This memo covers 10 crystals of space group F-43m. For each, Poisson's ratio, Young's modulus and Debye temperature were calculated with PBE, using the unnamed code.

| crystal | Poisson's ratio | Young's modulus (GPa) | elastic Debye temperature (K) |
|---|---|---|---|
| BaSrZrTiO6 | 0.2616 | 227.47 | 555.84 |
| TiSiO4 | 0.3919 | 72.57 | 458.12 |
| BaNaTiBiO6 | 0.2883 | 169.92 | 451.73 |
| Ti2CoSi | 0.3345 | 154.19 | 450.57 |
| HfSiO4 | 0.4036 | 61.57 | 308.73 |
| CsLiCrO4 | 0.3381 | 32.75 | 247.04 |
| Na2CdSi | 0.3033 | 38.65 | 242.09 |
| MgScTlAg | 0.3142 | 71.07 | 228.87 |
| MgZrTlAg | 0.3360 | 76.30 | 222.89 |
| Na2CdPb | 0.3181 | 25.64 | 145.62 |

BaSrZrTiO6 has the highest Young's modulus in the table, at 227.47 GPa. Na2CdPb has the lowest, at 25.64 GPa. In most cases, a higher Debye temperature goes with a higher Young's modulus.

The trend fails for HfSiO4 and MgZrTlAg. Of the two, HfSiO4 has the higher Debye temperature, at 308.73 K against 222.89 K. Yet its Young's modulus of 61.57 GPa is lower than the 76.30 GPa of MgZrTlAg. TiSiO4 and BaNaTiBiO6 have nearly the same Debye temperature (458.12 K and 451.73 K). Their Young's modulus differs clearly: 72.57 GPa against 169.92 GPa.